This table gives band gaps for 11 crystals that contain antimony. They were computed in Quantum ESPRESSO at the optB88-vdW level. The crystal structures were relaxed beforehand with rev-vdW-DF2. Mean atomic masses come from the formulas, not from the calculations.

| crystal | structure | mean atomic mass (u) | band gap (eV) |
|---|---|---|---|
| BSbN2 | P-3m1 | 40 | 1.561 |
| AlBSbN | P3m1 | 43 | 0.000 |
| BSbP2 | P-3m1 | 49 | 0.000 |
| BSbAs2 | P-3m1 | 71 | 0.000 |
| ScGe2SbSe5 | P3m1 | 79 | 0.636 |
| YGe2SbTe5 | P3m1 | 110 | 0.492 |
| GeSb2Te4 | I-4m2 | 118 | 0.000 |
| GeSb2Te4 | R-3m | 118 | 0.000 |
| Ge2BiSbTe5 | P3m1 | 124 | 0.391 |
| SnBiSbTe4 | R3m | 137 | 0.256 |
| SnBi2Sb2Te7 | P3m1 | 139 | 0.185 |

Here the band gap shows no consistent relation to the mean atomic mass.